Values of Young's modulus and electron mean free path at 300 K in a set of crystals of space group P-6 that contain nitrogen

Below are PBEsol values of Young's modulus and electron mean free path at 300 K for 10 crystals of space group P-6 that contain nitrogen, all calculated with the unnamed plane-wave code. Calculations of this kind do not show whether all of these crystals can be made. Some of them exist only on paper.

| crystal | Young's modulus (GPa) | electron mean free path at 300 K (nm) |
|---|---|---|
| TaMoN2 | 335 | 2.4 |
| Ta2MoN3 | 367 | 3.7 |
| Ta2WN3 | 374 | 4.1 |
| ZrTaVN3 | 389 | 5.4 |
| HfTaVN3 | 396 | 5.5 |
| TiTaVN3 | 418 | 8.7 |
| TaNbVN3 | 440 | 14.0 |
| Ta2VN3 | 450 | 18.6 |
| TaNbN2 | 470 | 25.4 |
| Ta2NbN3 | 473 | 31.6 |

The electron mean free path at 300 K is longest for Ta2NbN3, at 31.6 nm, and shortest for TaMoN2, at 2.4 nm. Ordered by electron mean free path at 300 K, the crystals appear in exactly the same sequence as when ordered by Young's modulus. The series TiTaVN3 8.7 nm, ZrTaVN3 5.4 nm, HfTaVN3 5.5 nm shows no steady trend in electron mean free path at 300 K as the element moves down its group. The mean electron mean free path at 300 K is 23.7 nm among the 3 crystals that contain niobium and 6.9 nm among the rest.